Calculations with UPET at the PET-OMat-S level yielded the substitution energy, distance to the site's neighbours and change in volume per atom reported below for 11 chlorine-doped crystals.

| crystal | crystal structure | defect | substitution energy (eV) | mean distance to neighbours (Å) | change in volume (%) |
|---|---|---|---|---|---|
| Hf2TiCN2 | P3m1 | Cl-doped, cell of 24 atoms | 2.0 | 2.4739 | 3.5 |
| TiNb2C3 | Immm | Cl-doped, cell of 30 atoms | 1.3 | 2.5168 | 3.8 |
| HfN | rock salt | Cl-doped, cell of 54 atoms | 4.9 | 2.5304 | 2.0 |
| BeTe | zinc blende | Cl-doped, cell of 54 atoms | 0.4 | 2.5683 | −0.3 |
| ZnS | R3m | Cl-doped, cell of 30 atoms | 0.7 | 2.6236 | 1.3 |
| Zn3SeS2 | P3m1 | Cl-doped, cell of 24 atoms | 0.5 | 2.6257 | 1.0 |
| PdTe2 | CdI2 type | Cl-doped, cell of 54 atoms | −0.3 | 2.7067 | −0.3 |
| Mg4Te3Se | P-4m2 | Cl-doped, cell of 32 atoms | 0.3 | 2.7935 | 0.6 |
| Sn2SeS3 | Imm2 | Cl-doped, cell of 24 atoms | −0.8 | 2.8190 | 1.4 |
| Mg3Cd3Se5S | P3m1 | Cl-doped, cell of 48 atoms | −0.1 | 2.9123 | 0.6 |
| SrHBr | P4/nmm | Cl-doped, cell of 48 atoms | −0.5 | 3.2348 | −0.6 |

The largest distance to the site's neighbours in the table is found for Cl-doped SrHBr, at 3.2348 Å, and the smallest for Cl-doped Hf2TiCN2, at 2.4739 Å. A smaller distance to the site's neighbours is mostly found in crystals whose substitution energy is higher. For Cl-doped HfN and Cl-doped Hf2TiCN2 the tendency does not hold. With 4.9 eV, the substitution energy of Cl-doped HfN is higher than the 2.0 eV of Cl-doped Hf2TiCN2, yet its distance to the site's neighbours, 2.5304 Å, is larger than 2.4739 Å. All defects are neutral, and their energies refer to atoms exchanged with the pure elements.